**The band gap and electron affinity of films with (11-20) faces**

The following table lists 11 films with (11-20) faces together with their band gap and electron affinity, values that were obtained from PBEsol calculations carried out in GPAW. The calculations start from crystal structures that had already been relaxed with PBE.

<table>
<tr><th>crystal</th><th>crystal structure</th><th>film</th><th>band gap (eV)</th><th>electron affinity (eV)</th></tr>
<tr><td>GaAl3N4(11-20)</td><td>P3m1</td><td>6.3 Å</td><td>2.45</td><td>3.44</td></tr>
<tr><td>ScGaN2(11-20)</td><td>P3m1</td><td>6.8 Å</td><td>1.96</td><td>2.54</td></tr>
<tr><td>CdTe(11-20)</td><td>wurtzite</td><td>7.0 Å</td><td>1.72</td><td>3.81</td></tr>
<tr><td>TlBiSe2(11-20)</td><td>R-3m</td><td>4.3 Å</td><td>1.59</td><td>3.38</td></tr>
<tr><td>GaAuTe2(11-20)</td><td>R3m</td><td>4.5 Å</td><td>1.52</td><td>3.92</td></tr>
<tr><td>Si2GeSn(11-20)</td><td>R3m</td><td>6.2 Å, H-capped</td><td>1.42</td><td>3.23</td></tr>
<tr><td>GaAlSb2(11-20)</td><td>R3m</td><td>4.4 Å</td><td>1.16</td><td>3.88</td></tr>
<tr><td>AlGaCu2O4(11-20)</td><td>P-3m1</td><td>7.4 Å</td><td>0.86</td><td>3.92</td></tr>
<tr><td>InN(11-20)</td><td>wurtzite</td><td>5.4 Å</td><td>0.37</td><td>4.91</td></tr>
<tr><td>MnCdSe2(11-20)</td><td>R3m</td><td>6.4 Å</td><td>0.33</td><td>4.43</td></tr>
<tr><td>AlGaAsN(11-20)</td><td>R3m</td><td>5.4 Å</td><td>0.25</td><td>4.82</td></tr>
</table>

The largest band gap in the table is found for GaAl3N4(11-20), namely 2.45 eV, and the smallest for AlGaAsN(11-20), namely 0.25 eV. Broadly speaking, the band gap falls as the electron affinity rises in this set, so that crystals with a larger electron affinity mostly show a smaller band gap. An exception can be seen in CdTe(11-20) compared with Si2GeSn(11-20), since CdTe(11-20) has a larger electron affinity (3.81 eV as opposed to 3.23 eV) but a larger band gap (1.72 eV as opposed to 1.42 eV).